Calculations with MACE-MPA-0 in MACE give the mean nearest-neighbour distance and density of the 9 crystals that contain tungsten listed in the table below. One column stands apart: the mean atomic mass is fixed by the formula and is not a result of the calculations.

```
crystal             mean nearest-neighbour distance (Å)  mean atomic mass (u)  density (g/cm³)
VCrW2N4 (Pmm2)                                   2.0950                  65.8             11.7
TiWO5 (Pm)                                       1.8982                  44.5              5.9
WSb (NiAs type)                                  2.7471                 152.8             11.8
TiW2 (cubic Laves)                               2.7975                 138.5             13.2
WSiC (I4mm)                                      2.1486                  74.6             10.0
Nb3WO8 (Pmmm)                                    2.0388                  49.2              6.6
W2MoN3 (Amm2)                                    2.1574                  84.3             14.2
Ta2W2Mo (Fmm2)                                   2.7449                 165.1             16.3
CrW2As2C (Amm2)                                  2.3422                  96.9             11.5
```

A higher density mostly goes together with a higher mean atomic mass in this table, although some crystals depart from this. The tendency does not hold for W2MoN3 and WSb. Here the crystal with the higher density, W2MoN3 (14.2 g/cm³ against 11.8 g/cm³), has the lower mean atomic mass: 84.3 u against 152.8 u. One might expect WSb, with its heavier atoms, to be the denser crystal. It is the less dense one because its volume per atom is 21.5 Å³, against 9.8 Å³ for W2MoN3, and density is mean atomic mass divided by this volume. Compare VCrW2N4 and WSb, whose density values, 11.7 g/cm³ and 11.8 g/cm³, nearly coincide. The mean atomic mass is 65.8 u for VCrW2N4 and 152.8 u for WSb, a clear difference.